## Calculated elastic constant C13 and elastic constant C44 of crystals of two elements

The following table gives the elastic constant C13 and elastic constant C44 for 8 crystals of two elements. Every entry is the result of an HSE06 calculation performed with the unnamed code.

| crystal | C13 (GPa) | C44 (GPa) |
|---|---|---|
| ZnS (R3m) | 43 | 29 |
| Al3Rh (P6_3/mmc) | 48 | 58 |
| Ti3N (P6_322) | 101 | 79 |
| VN (WC type) | 136 | 317 |
| HfO2 (rutile) | 153 | 110 |
| TaPd (P4/nmm) | 174 | 128 |
| Pt3Re (I4/mmm) | 250 | 196 |
| Cr2N (P-31m) | 284 | 196 |

The elastic constant C44 ranges from 29 GPa for ZnS to 317 GPa for VN. Looking down the table, I see that the crystals with a higher elastic constant C44 mostly show a higher elastic constant C13 too. I note an exception in VN and TaPd. Although VN has a higher elastic constant C44 (317 GPa) than TaPd (128 GPa), its elastic constant C13 of 136 GPa is lower than the 174 GPa found for TaPd. I have separated the 3 crystals that contain nitrogen from the rest. Their mean elastic constant C44 is 197 GPa, against 104 GPa for the others.